Calculated values of refractive index and effective hole mass across crystals of space group Cmmm

For 7 crystals of space group Cmmm, we report the refractive index and effective hole mass as obtained from calculations with PBE, run in Quantum ESPRESSO 7.5.

| crystal | long-wavelength refractive index | hole mass (mₑ) |
|---|---|---|
| ZrTiO4 | 2.5 | 2.15 |
| Ta2O5 | 2.3 | 2.24 |
| NbAlO4 | 2.3 | 1.72 |
| ZrSnO4 | 2.2 | 1.82 |
| HfSnO4 | 2.1 | 1.78 |
| SiGe3O8 | 2.1 | 1.35 |
| SiGeO4 | 2.0 | 1.33 |

Across the table, crystals with a larger effective hole mass tend to have a higher refractive index as well, although the trend is not strict. Set against NbAlO4, ZrSnO4 breaks the pattern: with 1.82 mₑ its effective hole mass is larger than the 1.72 mₑ of NbAlO4, but with 2.2 its refractive index is lower than the 2.3 of NbAlO4. Of all entries, ZrTiO4 has the highest refractive index, at 2.5, while SiGeO4 has the lowest refractive index, at 2.0.